Each row of the table is one of 6 crystals of space group Pmm2 that contain nitrogen, and the columns give the density and lattice parameter a. These values were obtained by calculation with MACE-MPA-0+D3(BJ) in MACE.

| crystal | density (g/cm³) | a (Å) |
|---|---|---|
| InB3PN3 | 3.65 | 2.77 |
| AlB3PN3 | 2.52 | 2.72 |
| AlB3AsN3 | 3.07 | 2.73 |
| GaB3PN3 | 3.02 | 2.74 |
| TaNb3N4 | 9.95 | 2.88 |
| InB3AsN3 | 2.83 | 2.60 |

There is a tendency here, though not a strict law. A higher density generally goes with a larger lattice parameter a. The trend breaks for AlB3AsN3 and GaB3PN3: AlB3AsN3 has a higher density (3.07 g/cm³, against 3.02 g/cm³ for GaB3PN3), but the lattice parameter a of AlB3AsN3 is smaller, at 2.73 Å against 2.74 Å. In AlB3PN3 2.72 Å, GaB3PN3 2.74 Å, InB3PN3 2.77 Å, a single element is replaced by the next one down its group each time, and the lattice parameter a goes up with each replacement.